**Density, mean nearest-neighbour distance and band gap of crystals that contain cadmium, computed values**

All density, mean nearest-neighbour distance and band gap values for the 10 crystals that contain cadmium below were calculated in VASP 6.6.1 at the r2SCAN level.

\begin{tabular}{lrrrr}
\hline
crystal & structure & density (g/cm³) & mean nearest-neighbour distance (Å) & band gap (eV) \\
\hline
MgCdSi4Sn2O12 & C2 & 4.6 & 1.740 & 3.72 \\
Zn3Cd2SeS4 & Cm & 4.7 & 2.388 & 1.86 \\
Cd6SeS5 & Cm & 4.9 & 2.556 & 1.45 \\
CdPbS2 & P-4m2 & 5.3 & 2.639 & 1.43 \\
ZnCd3Se4 & Amm2 & 5.5 & 2.557 & 1.08 \\
CdPbTeSe & P3m1 & 6.0 & 2.825 & 0.97 \\
CdPb5Te6 & C2/m & 7.8 & 3.161 & 0.57 \\
SrCaCd4Sb4 & C2/m & 5.9 & 2.966 & 0.40 \\
Cd8TeSe3S4 & P3m1 & 5.2 & 2.596 & 0.26 \\
CdCu2GeTe4 & I-42m & 6.0 & 2.614 & 0.15 \\
\hline
\end{tabular}

There is a general tendency for the density to be higher in crystals whose mean nearest-neighbour distance is larger. This is not without exceptions. SrCaCd4Sb4, whose mean nearest-neighbour distance of 2.966 Å is larger than that of CdCu2GeTe4 (2.614 Å), has a density of 5.9 g/cm³, which is lower than the 6.0 g/cm³ of CdCu2GeTe4. Among the 3 crystals that contain lead, the density averages 6.4 g/cm³, whereas the others give a mean of 5.3 g/cm³. At one end of the range stands CdPb5Te6, whose density of 7.8 g/cm³ is the highest in the table, and at the other end MgCdSi4Sn2O12, with 4.6 g/cm³.